### Table of minimum direct gap, volume per atom and density for crystals of space group Imm2

This table contains 10 crystals of space group Imm2 together with their minimum direct gap, volume per atom and density, each calculated with r2SCAN as implemented in VASP.

<table>
<tr><th>crystal</th><th>minimum direct gap (eV)</th><th>volume per atom (Å³)</th><th>density (g/cm³)</th></tr>
<tr><td>In4AgAu3O8</td><td>0.3</td><td>14.82</td><td>9.007</td></tr>
<tr><td>B3SbAsP</td><td>0.7</td><td>14.36</td><td>5.013</td></tr>
<tr><td>Al3P2N</td><td>0.7</td><td>16.46</td><td>2.638</td></tr>
<tr><td>Zn2Hg2SnS5</td><td>1.5</td><td>23.84</td><td>5.648</td></tr>
<tr><td>MgZn3CdSe5</td><td>1.8</td><td>24.56</td><td>4.919</td></tr>
<tr><td>AgNO2</td><td>1.9</td><td>13.29</td><td>4.808</td></tr>
<tr><td>Ti2SiSnO8</td><td>2.1</td><td>10.18</td><td>5.038</td></tr>
<tr><td>Mg2SiH2O5</td><td>5.3</td><td>11.50</td><td>2.291</td></tr>
<tr><td>Zr2Si3O10</td><td>6.0</td><td>27.45</td><td>1.721</td></tr>
<tr><td>SiCO4</td><td>6.1</td><td>12.31</td><td>2.340</td></tr>
</table>

In general, the minimum direct gap is smaller where the density is higher. Ti2SiSnO8 and Al3P2N do not follow this trend. Ti2SiSnO8 has the higher density (5.038 g/cm³ against 2.638 g/cm³), but its minimum direct gap is larger (2.1 eV against 0.7 eV). The 4 crystals that contain silicon have a mean minimum direct gap of 4.9 eV, compared with 1.1 eV for the others.